## Table of band gap and ionisation energy for films with (001) faces

The table below lists the band gap and ionisation energy of 11 films with (001) faces. All values were calculated with HSE06 in VASP 6.6.1. The crystal structures used here had been relaxed beforehand with PBEsol.

\begin{tabular}{lrrrr}
\hline
crystal & crystal structure & film & band gap (eV) & ionisation energy (eV) \\
\hline
CsRbCl2(001) & – & 14 Å, Rb at the surface & 5.876 & 6.993 \\
KI(001) & – & 10 Å, K at the surface & 5.013 & 6.408 \\
CsI(001) & rock salt & 15.3 Å & 4.916 & 6.162 \\
MgO(001) & rock salt & 4.2 Å & 4.742 & 6.359 \\
InAuCl2(001) & – & 9 Å, Au at the surface & 3.636 & 6.897 \\
CaTe(001) & rock salt & 9.4 Å & 2.606 & 5.098 \\
GeSnO4(001) & P2\_1/c & 7.4 Å & 2.235 & 8.491 \\
InI(001) & Cmcm & 9.4 Å & 2.162 & 5.447 \\
TaCuS3(001) & Pnma & 5.8 Å & 1.296 & 6.098 \\
PbSe(001) & rock salt & 18.5 Å & 1.144 & 4.680 \\
Ag2Te(001) & P2\_1/c & 15.2 Å & 0.327 & 4.511 \\
\hline
\end{tabular}

When the crystals were compared, those with a higher ionisation energy mostly also had a larger band gap. This did not hold for GeSnO4(001) and CsI(001). The ionisation energy of GeSnO4(001) was higher, 8.491 eV against 6.162 eV, yet its band gap was smaller, 2.235 eV against 4.916 eV.

Although the ionisation energy of CsI(001) (6.162 eV) was very close to that of TaCuS3(001) (6.098 eV), the band gap was clearly different: 4.916 eV for CsI(001) and 1.296 eV for TaCuS3(001). GeSnO4(001) came out with the highest ionisation energy, 8.491 eV, and Ag2Te(001) with the lowest ionisation energy, 4.511 eV.